The table below has 8 crystals of three elements in it. The columns are elastic constant C11 and transverse speed of sound. None of it is measured. It all comes from PET-OMAD-S runs in UPET 0.3.1.

```
crystal	structure	C11 (GPa)	transverse speed of sound (km/s)
Na3PSe4	I-43m	39	1.4
TlAgSe2	I-42d	58	1.4
TiAl4Cu	P4/nmm	104	2.9
Na3SbSe4	I-43m	36	1.3
YPtSb	half-Heusler	170	2.3
BaPdTe	I4_1md	83	1.8
TaVN	P4/nmm	474	3.6
TiMoC	I-4m2	416	3.4
```

Put the elastic constant C11 next to the transverse speed of sound. Mostly, when one goes up, so does the other. But look at YPtSb and TiAl4Cu. YPtSb has the higher elastic constant C11, 170 GPa against 104 GPa. Yet its transverse speed of sound is lower: 2.3 km/s against 2.9 km/s. For the transverse speed of sound, the two ends are TaVN at 3.6 km/s and Na3SbSe4 at 1.3 km/s. There are 3 crystals here that contain selenium. On average their transverse speed of sound is 1.4 km/s, against 2.8 km/s for the remaining ones.